15 copper interstitials were calculated with SevenNet-0 in SevenNet 0.13.0. The table gives their defect formation energy and maximum shift of a host atom.

```
crystal	crystal structure	defect	defect formation energy (eV)	max. shift of a host atom (Å)
AlCuTe2	R3m	Cu interstitial, cell of 29 atoms	0.7	2.43
Si3Ge3SnC	R3m	Cu interstitial, cell of 33 atoms	1.4	2.30
Cd3Hg2SeS4	R3m	Cu interstitial, cell of 31 atoms	0.5	1.06
GaBP2	R3m	Cu interstitial, +1% biaxial strain in the (0001) plane, cell of 29 atoms	1.5	0.39
Os3Sn15O14	Cm	Cu interstitial, cell of 33 atoms	1.1	0.26
BP	wurtzite	Cu interstitial, cell of 37 atoms	2.7	0.16
GaF3	R-3c	Cu interstitial, cell of 33 atoms	2.6	0.14
Si5GeC6	P3m1	Cu interstitial, cell of 49 atoms	3.6	0.13
TiC	zinc blende	Cu interstitial, cell of 55 atoms	-0.4	0.13
GaIn2Sb3	P3m1	Cu interstitial, cell of 25 atoms	0.9	0.13
ZnSe	wurtzite	Cu interstitial, cell of 37 atoms	1.2	0.11
Ce2O3	P-3m1	Cu interstitial, cell of 31 atoms	3.8	0.11
Si7Ge5	Cm	Cu interstitial, cell of 25 atoms	0.7	0.06
Si2Ge	Imm2	Cu interstitial, cell of 31 atoms	0.7	0.05
Si7Ge3	R3m	Cu interstitial, cell of 31 atoms	0.7	0.05
```

No clear relation between defect formation energy and maximum shift of a host atom appears in this table.

Defect energies are for neutral defects, with atoms exchanged with the pure elements.